The workflow computed minimum direct gaps for 7 crystals that contain oxygen. It used HSE06@PBE as the method and GPAW 26.7.0 as the program. The results are collected in the following table. PBE was used for an earlier relaxation of the crystal structures. Mean atomic masses are taken from the chemical formulas. They are not outputs of the calculations.

| crystal | structure | mean atomic mass (u) | minimum direct gap (eV) |
|---|---|---|---|
| HfSiSnO6 | P2 | 46.81 | 5.12 |
| ZrHfGe2O8 | I-4 | 45.25 | 5.93 |
| HfO2 | Pnma | 70.16 | 5.16 |
| SiGe2SnO8 | Cmm2 | 35.00 | 3.20 |
| TaAlSn2O6 | P4/mmm | 54.13 | 2.36 |
| HfSiO4 | R-3m | 45.10 | 6.36 |
| Sn2CO6 | C222 | 38.38 | 3.41 |

No clear tendency links the mean atomic mass to the minimum direct gap in these data.